Results for crystals of space group P2/m: maximum zone-centre phonon frequency without LO shift, band gap, formation energy and volume per atom

The maximum zone-centre phonon frequency without LO shift, band gap, formation energy and volume per atom of 6 crystals of space group P2/m were computed with PBE. CP2K was used for all runs, and the table shows the results.

| crystal | max. phonon at Γ, no LO shift (cm⁻¹) | band gap (eV) | formation energy (eV/atom) | volume per atom (Å³) |
|---|---|---|---|---|
| Ge3C | 958.60 | 0.0 | 0.550 | 18.532 |
| Ge3Sn | 257.16 | 0.0 | 0.072 | 27.265 |
| SiGe3 | 439.87 | 0.0 | 0.036 | 23.057 |
| RuOsAs4 | 300.89 | 0.4 | -0.244 | 17.450 |
| Pb6Te5Se | 116.08 | 0.6 | -0.434 | 34.472 |
| KLaZrTiO6 | 772.32 | 2.1 | -3.062 | 13.298 |

The mean band gap is 0.0 eV for the 3 crystals that contain germanium, and 1.0 eV for the others. As a tendency, the band gap is smaller in crystals whose formation energy is higher.